The table below gives the density and band gap of 9 crystals of space group C2/m that contain oxygen, all calculated with PBE in the unnamed plane-wave code.

| crystal | density (g/cm³) | band gap (eV) |
|---|---|---|
| Cr2CoAuO4 | 7.56 | 0.000 |
| TiTa2NbO8 | 7.44 | 0.000 |
| Al2O3 | 3.51 | 4.462 |
| Ga2O3 | 5.68 | 2.008 |
| Sr4VAlO8 | 5.01 | 1.134 |
| ZrO2 | 4.52 | 4.366 |
| In2O3 | 6.38 | 0.746 |
| Na3WMo2O6 | 6.99 | 0.000 |
| NaVO2 | 4.15 | 0.000 |

In the series Al2O3 4.462 eV, Ga2O3 2.008 eV, In2O3 0.746 eV, only one element changes, moving down a group, and the band gap falls at each step. The band gap and the density broadly move in opposite directions: where the former is larger, the latter is usually lower. The tendency does not hold for Ga2O3 and NaVO2. With a band gap of 2.008 eV, Ga2O3 exceeds NaVO2 (0.000 eV), while its density of 5.68 g/cm³ is higher than the 4.15 g/cm³ of NaVO2.

With PBE, calculated band gaps are generally smaller than those measured.